## Calculated density and lattice parameter a of crystals of space group P4/mmm

I run HSEsol calculations in the unnamed plane-wave code for 7 crystals of space group P4/mmm, and the table shows the resulting density and lattice parameter a.

```
crystal   density (g/cm³)  a (Å)
Ti3Co2Cu            6.990  2.938
Ca2Ni2O5            4.831  3.630
MgCdS2              4.485  3.745
GaPd5P             10.513  3.854
NiPd2Sn            11.219  3.871
CuPd2Sn            10.982  3.970
GaAu5P             14.938  4.245
```

The density and the lattice parameter a mostly go together. A higher density usually comes with a larger lattice parameter a. Compare Ti3Co2Cu with MgCdS2. The density is 6.990 g/cm³ for Ti3Co2Cu and 4.485 g/cm³ for MgCdS2. The lattice parameter a is 2.938 Å and 3.745 Å. So Ti3Co2Cu has the higher density and yet the smaller lattice parameter a. Ti3Co2Cu has the smallest lattice parameter a, 2.938 Å, and GaAu5P the largest, 4.245 Å.